We ran r2SCAN calculations in the unnamed code for 8 films with (11-20) faces. The table shows the resulting surface energy, mean nearest-neighbour distance, band gap and ionisation energy.

\begin{tabular}{lrrrrrr}
\hline
crystal & crystal structure & film & surface energy (J/m²) & mean nearest-neighbour distance (Å) & band gap (eV) & ionisation energy (eV) \\
\hline
ZnTe(11-20) & P6\_422 & 9.2 Å & 0.395 & 2.62 & 0.86 & 4.9 \\
CaSb2O6(11-20) & P-31m & 10.6 Å & 1.481 & 1.99 & 2.51 & 7.5 \\
Al2CS(11-20) & R3m & 10.4 Å & 1.291 & 2.00 & 1.23 & 4.8 \\
MgCd2O3(11-20) & P3m1 & 5.2 Å & 1.014 & 2.00 & 1.56 & 5.6 \\
Pb5Te3Se2(11-20) & R-3m & 4.5 Å & 0.217 & 2.93 & 1.56 & 4.9 \\
ScZnGaO4(11-20) & R3m & 4.9 Å & 1.416 & 1.91 & 3.04 & 6.0 \\
ScInN2(11-20) & P3m1 & 7.1 Å & 1.606 & 2.06 & 1.62 & 4.7 \\
Sb(11-20) & R-3m & 6.6 Å & 0.453 & 2.77 & 0.39 & 4.8 \\
\hline
\end{tabular}

As a rule, a higher surface energy comes with a smaller mean nearest-neighbour distance. There may be exceptions. Compare ScInN2(11-20) (surface energy 1.606 J/m², mean nearest-neighbour distance 2.06 Å) with ScZnGaO4(11-20) (surface energy 1.416 J/m², mean nearest-neighbour distance 1.91 Å). ScInN2(11-20) has the higher surface energy, yet the larger mean nearest-neighbour distance.